The table lists the formation energy and volume per atom of 7 crystals of space group Pmm2, calculated with r2SCAN in the unnamed code.

```
crystal,formation energy (eV/atom),volume per atom (Å³)
WMoSiC,0.04,12.880
ZrHfTi2O8,-3.42,10.521
AgIrW2,0.28,15.375
InAg6Sn,0.08,19.193
Zn6GeSn,0.20,17.441
In3As2P,-0.38,27.543
MnCd3Te4,-0.58,34.274
```

The volume per atom ranges from 10.521 Å³ for ZrHfTi2O8 to 34.274 Å³ for MnCd3Te4. The volume per atom does not follow the formation energy in any clear way here.